### Table of point defects in crystals that contain sulfur with maximum gap near the Fermi level and distance to the site's neighbours

The table lists 7 point defects in crystals that contain sulfur. For each crystal it gives the maximum gap near the Fermi level and distance to the site's neighbours. All values were calculated with LDA in SIESTA 5.4.2.

```
crystal,crystal structure,defect,max. gap near the Fermi level (eV),mean distance to neighbours (Å)
W4Se5S3,Pm,12.5% Ta,0.5,2.49
ZrHf3S8,C2/m,12.5% Br,0.3,2.72
CdS,wurtzite,"Br-doped, +0.75% biaxial strain in the (0001) plane, cell of 36 atoms",1.0,2.83
CdHgS2,Cm,8.33% Cl,0.2,2.74
Zn3TeSeS,P3m1,"Sb-doped, cell of 24 atoms",0.5,2.53
ZrSn2S6,–,"5.56% P, sheet",0.3,2.65
CuInS2,I-42d,"Ag-doped, cell of 32 atoms",0.2,2.46
```

Of all crystals here, Br-doped CdS has the largest distance to the site's neighbours. Its value is 2.83 Å. The smallest distance to the site's neighbours is that of Ag-doped CuInS2, at 2.46 Å. Knowing the maximum gap near the Fermi level does not help to predict the distance to the site's neighbours for these crystals.